The table below lists the elastic constant C11 and Young's modulus of 19 crystals of two elements, all calculated with PET-MAD-S 1.6+D3(BJ) in UPET.

| crystal | C11 (GPa) | Young's modulus (GPa) |
|---|---|---|
| AuCl (P4_2/ncm) | 21.56 | 11.4 |
| CdTe (zinc blende) | 47.40 | 29.4 |
| HgSe (zinc blende) | 55.74 | 32.4 |
| AlSb (zinc blende) | 74.95 | 67.4 |
| GaSb (zinc blende) | 77.05 | 73.0 |
| Sb2Se3 (R-3m) | 77.42 | 55.6 |
| Sb2S3 (R-3m) | 84.15 | 51.7 |
| InAs (wurtzite) | 95.28 | 68.4 |
| GaSe (P-6m2) | 100.06 | 48.7 |
| AlAs (zinc blende) | 105.34 | 100.9 |
| SnSe2 (CdI2 type) | 106.69 | 49.4 |
| AlP (zinc blende) | 124.68 | 120.9 |
| AlAs (wurtzite) | 131.33 | 100.9 |
| SrO (rock salt) | 187.20 | 150.5 |
| MoS2 (R3m) | 241.64 | 99.5 |
| BP (R-3m) | 402.41 | 357.8 |
| B6Sb (R-3m) | 412.48 | 342.1 |
| WO2 (P6_3/mmc) | 463.28 | 146.4 |
| BN (wurtzite) | 926.34 | 850.4 |

The highest elastic constant C11 in the table belongs to BN (926.34 GPa), the lowest to AuCl (21.56 GPa). There is a general tendency in the table for the elastic constant C11 to be higher when the Young's modulus is higher. GaSb and SnSe2 go against this trend. GaSb has the higher Young's modulus of the two (73.0 GPa against 49.4 GPa), yet its elastic constant C11, 77.05 GPa, is lower than that of SnSe2, 106.69 GPa. Among the entries, 3 crystals contain boron. Their elastic constant C11 averages 580.41 GPa, while the others average 124.61 GPa. The series AlP 124.68 GPa, AlAs (zinc blende) 105.34 GPa, AlSb 74.95 GPa replaces a single element by the next one down its group, and each step lowers the elastic constant C11.